For 11 crystals that contain oxygen, the table gives elastic constant C11, effective electron mass, elastic constant C12 and formation energy. The values come from optB88-vdW calculations that I run in SIESTA.

| crystal | C11 (GPa) | electron mass (mₑ) | C12 (GPa) | formation energy (eV/atom) |
|---|---|---|---|---|
| PbO (P4/nmm) | 61.2 | 0.33 | 61 | -1.26 |
| GaBiO3 (cubic perovskite) | 289.9 | 0.20 | 113 | -1.55 |
| Li5AgSO2 (P4/mmm) | 95.9 | 0.96 | 12 | -1.60 |
| MgSnO2 (P4mm) | 94.2 | 0.52 | 77 | -2.05 |
| WMoO4 (P-6m2) | 498.0 | 0.67 | 178 | -2.18 |
| Mg4SiPbO8 (F-43m) | 201.0 | 0.22 | 100 | -2.63 |
| Ba2TiPbO6 (Fm-3m) | 244.2 | 0.35 | 74 | -2.75 |
| Mg4SiSnO8 (F-43m) | 233.7 | 0.32 | 107 | -2.82 |
| LaGaO3 (cubic perovskite) | 318.1 | 0.30 | 111 | -2.93 |
| Ba2ZrPbO6 (Fm-3m) | 255.6 | 0.35 | 71 | -2.94 |
| YAlO3 (cubic perovskite) | 381.9 | 0.47 | 118 | -3.60 |

Li5AgSO2 has the lowest elastic constant C12, 12 GPa, and WMoO4 the highest, 178 GPa. I see a tendency for the elastic constant C12 to be higher in crystals whose elastic constant C11 is higher. Compare Ba2ZrPbO6 with Mg4SiPbO8. The elastic constant C11 is 255.6 GPa for Ba2ZrPbO6 and 201.0 GPa for Mg4SiPbO8. The elastic constant C12 is 71 GPa and 100 GPa. So Ba2ZrPbO6 has the higher elastic constant C11 and yet the lower elastic constant C12.